Calculated volume per atom, longitudinal speed of sound and Debye temperature for crystals that contain hafnium

This table holds the calculated volume per atom, longitudinal speed of sound and Debye temperature of 16 crystals that contain hafnium. The calculations were done in UPET at the PET-OMAD-S level.

```
crystal        structure  volume per atom (Å³)  longitudinal speed of sound (km/s)  elastic Debye temperature (K)
BaHfPt2             Amm2                 25.08                                2.72                            128
YHf2Nb              Pmm2                 22.30                                3.21                            138
HfZnCu2S4            I-4                 19.20                                4.49                            239
HfSi2Ge3              Cm                 19.89                                4.10                            258
HfPdSi      half-Heusler                 18.00                                5.00                            302
LiHfGa             P-6m2                 16.44                                4.17                            314
Hf6Al2CN            C2/m                 16.70                                4.60                            344
HfTa6NbC4             Cm                 13.86                                4.99                            374
ScHfNi4Si4          Cmmm                 13.39                                5.91                            422
Hf2TiSi6            C222                 15.19                                5.95                            463
BaSrHf2O6         P4/mmm                 14.03                                6.08                            482
Hf4CN3              C2/m                 11.58                                5.89                            505
HfV4Si3           I4/mcm                 13.79                                6.55                            514
HfVN2               R-3m                  9.95                                6.45                            556
HfTiRuN3            P3m1                 10.04                                6.76                            595
HfTi2C2N           P-3m1                 10.47                                7.64                            695
```

- The volume per atom is largest for BaHfPt2 (25.08 Å³) and smallest for HfVN2 (9.95 Å³).
- Crystals with a larger volume per atom mostly have a lower Debye temperature.
- Hf2TiSi6 and HfTa6NbC4 go against this tendency. With a volume per atom of 15.19 Å³, Hf2TiSi6 is above HfTa6NbC4 (13.86 Å³), while the Debye temperature of Hf2TiSi6, 463 K, is higher than that of HfTa6NbC4, 374 K.